# Table of volume per atom, formation energy and minimum direct gap for crystals that contain copper

This table holds calculated volume per atom, formation energy and minimum direct gap for 8 crystals that contain copper. The method is PBEsol, and the program is GPAW. Mean atomic mass is given for reference. It is determined by the formula, not computed.

```json
[
  {"crystal": "K2LuCuI6", "structure": "Fm-3m", "volume per atom (Å³)": 37.7, "formation energy (eV/atom)": -1.25, "minimum direct gap (eV)": 1.7, "mean atomic mass (u)": 107.8},
  {"crystal": "Y3CuTeSeS3", "structure": "P-6", "volume per atom (Å³)": 34.4, "formation energy (eV/atom)": -1.20, "minimum direct gap (eV)": 1.7, "mean atomic mass (u)": 70.3},
  {"crystal": "CsCu2Cl3", "structure": "Cmcm", "volume per atom (Å³)": 25.5, "formation energy (eV/atom)": -1.01, "minimum direct gap (eV)": 1.9, "mean atomic mass (u)": 61.1},
  {"crystal": "CuAgBr2", "structure": "P-4m2", "volume per atom (Å³)": 25.3, "formation energy (eV/atom)": -0.35, "minimum direct gap (eV)": 0.3, "mean atomic mass (u)": 82.8},
  {"crystal": "RbCuO", "structure": "I4/mmm", "volume per atom (Å³)": 21.4, "formation energy (eV/atom)": -0.93, "minimum direct gap (eV)": 1.2, "mean atomic mass (u)": 55.0},
  {"crystal": "NaCuCl2", "structure": "Amm2", "volume per atom (Å³)": 19.2, "formation energy (eV/atom)": -1.02, "minimum direct gap (eV)": 1.1, "mean atomic mass (u)": 39.4},
  {"crystal": "AlCuAs2P2", "structure": "C2", "volume per atom (Å³)": 18.6, "formation energy (eV/atom)": -0.10, "minimum direct gap (eV)": 1.1, "mean atomic mass (u)": 50.4},
  {"crystal": "CsCu2F3", "structure": "Cmcm", "volume per atom (Å³)": 16.5, "formation energy (eV/atom)": -1.47, "minimum direct gap (eV)": 1.0, "mean atomic mass (u)": 52.8}
]
```

Crystals with a larger volume per atom mostly have a higher mean atomic mass too. CsCu2F3 and NaCuCl2 are one counterexample. The volume per atom of NaCuCl2 (19.2 Å³) is larger than that of CsCu2F3 (16.5 Å³), but the mean atomic mass of NaCuCl2 (39.4 u) is lower than that of CsCu2F3 (52.8 u).